Calculated values of density and volume per atom for a set of crystals of two elements

We ran PBE calculations in VASP for 8 crystals of two elements, and the table shows the resulting density and volume per atom. Keep in mind that the mean atomic mass comes from the chemical formula, not from the calculations.

| crystal | structure | density (g/cm³) | mean atomic mass (u) | volume per atom (Å³) |
|---|---|---|---|---|
| Cs3V | Cu3Au type | 2.8 | 112 | 66.2 |
| NaI | C2/c | 3.6 | 75 | 34.8 |
| YHg | rock salt | 8.3 | 145 | 29.1 |
| AgSi3 | Fm-3m | 4.9 | 48 | 16.3 |
| SiO2 | I4_122 | 2.2 | 20 | 15.2 |
| VSi2 | Fddd | 4.6 | 36 | 12.8 |
| SiC | R3m | 3.2 | 20 | 10.5 |
| LiF | P6/mmm | 2.4 | 13 | 9.0 |

If you sort by volume per atom, Cs3V comes out on top with 66.2 Å³, while LiF sits at the bottom with 9.0 Å³. There is a general trend in the table for the volume per atom to be larger where the mean atomic mass is higher. One exception is YHg. Its mean atomic mass is higher than that of Cs3V (145 u against 112 u), yet its volume per atom is smaller (29.1 Å³ against 66.2 Å³). The 4 crystals that contain silicon have a mean volume per atom of 13.7 Å³. The others average 34.8 Å³.

Measured volumes are usually a little smaller than those from PBE, so measured densities are usually a little higher.